The table below lists the mean nearest-neighbour distance and density of 14 crystals that contain lead, calculated with PBEsol in the unnamed code. The mean atomic mass is not a calculated result. It follows directly from the chemical formula.

| crystal | structure | mean nearest-neighbour distance (Å) | density (g/cm³) | mean atomic mass (u) |
|---|---|---|---|---|
| Ti2SnPb3O9 | Pmm2 | 2.03 | 8.37 | 65.34 |
| TaAlPb2O6 | Pmm2 | 2.07 | 9.81 | 71.83 |
| ZrRuPb2O6 | Amm2 | 2.08 | 8.76 | 70.27 |
| SrRu2PbO6 | I-42m | 2.09 | 8.22 | 59.30 |
| Zn3PbS4 | P3m1 | 2.38 | 4.99 | 66.45 |
| ZnPbP2 | I-42d | 2.42 | 5.91 | 83.63 |
| Si3Ge5Pb2 | I-4m2 | 2.48 | 5.75 | 86.18 |
| V3Pb | Pm-3n | 2.55 | 9.82 | 90.01 |
| GeSn2Pb2 | Imm2 | 2.79 | 6.90 | 144.89 |
| MgPb2Te2Se | I4/mmm | 2.87 | 7.12 | 128.81 |
| PbSnS2 | Imma | 2.89 | 6.56 | 97.51 |
| PbSnS2 | P4/mmm | 2.91 | 6.54 | 97.51 |
| SnPbSeS | P4/mmm | 2.96 | 6.94 | 109.24 |
| Cs2GePbI4Br2 | I4/mmm | 3.11 | 4.86 | 121.31 |

Crystals with a higher mean atomic mass tend to have a larger mean nearest-neighbour distance as well, though not without exceptions. The rule does not hold for every pair. Although GeSn2Pb2 has the higher mean atomic mass (144.89 u, compared with 97.51 u for PbSnS2 (P4/mmm)), its mean nearest-neighbour distance of 2.79 Å is smaller than the 2.91 Å of PbSnS2 (P4/mmm). Cs2GePbI4Br2 has the largest mean nearest-neighbour distance in the set, at 3.11 Å, while the smallest mean nearest-neighbour distance belongs to Ti2SnPb3O9, at 2.03 Å.